**Point defects in crystals that contain barium: distance to the site's neighbours and change in volume per atom**

Calculated values of distance to the site's neighbours and change in volume per atom are given below for 12 point defects in crystals that contain barium. All calculations used PET-OMAD-S and were run in UPET.

```
crystal    crystal structure                      defect  mean distance to neighbours (Å)  change in volume (%)
Ba2Ag2BiP              P-6m2                      25% Cs                             3.92                 5.208
BaPtGe                 P2_13                       25% K                             3.77                -0.475
BaMg2Bi2               P-3m1                    16.7% Sn                             2.88                -0.557
Ba3Al3Ga2           P6_3/mmc  In-doped, cell of 32 atoms                             2.85                 1.194
BaAl4                 I4/mmm                       5% Si                             2.62                -0.510
BaTa2O6                 Pbam                    8.33% Cl                             2.57                 9.196
Ba3SrSi8                 R32  Zn-doped, cell of 24 atoms                             2.43                 0.242
Ba2Ti6O13               C2/m                    3.85% Cl                             2.35                 3.210
BaPtSb                 P-6m2   P-doped, cell of 24 atoms                             2.33                -2.065
BaWO4                 I4_1/a                    3.12% Se                             2.30                 3.010
BaNi2As2              I4/mmm                       25% P                             2.20                -1.948
BaReO3      cubic perovskite                      25% Nb                             2.01                 1.335
```

At the top of the range for change in volume per atom is BaTa2O6 with 8.33% Cl, with 9.196 %. At the bottom is P-doped BaPtSb, with -2.065 %. Comparing change in volume per atom with distance to the site's neighbours across the table shows no obvious pattern. The 4 crystals that contain oxygen have a mean change in volume per atom of 4.188 %, against 0.136 % for the remainder.